## Net spin moments per atom for a set of crystals of space group P3m1

For 7 crystals of space group P3m1, net spin moments per atom were calculated with PBEsol using SIESTA. The results are given below. Prior to these calculations, all structures had been relaxed with LDA. The mean atomic mass follows directly from the composition and is not a calculation result.

| crystal | mean atomic mass (u) | net moment per atom (μB) |
|---|---|---|
| HfTiVO6 | 41.5 | 0.1 |
| HfTiNbO6 | 46.1 | 0.1 |
| HfTiMoO6 | 46.5 | 0.2 |
| FeCo5Pd2 | 70.4 | 1.4 |
| Co2Cu11Ag3 | 71.3 | 0.2 |
| Co5Pd2Pt | 87.8 | 1.1 |
| CaMn2BiSb | 96.1 | 0.0 |

Of all entries, FeCo5Pd2 shows the largest net spin moment per atom (1.4 μB) and CaMn2BiSb the smallest (0.0 μB). Net spin moment per atom and mean atomic mass show no consistent connection in these data. Averaged over the 3 entries that contain cobalt, the net spin moment per atom is 0.9 μB, compared with 0.1 μB for the rest.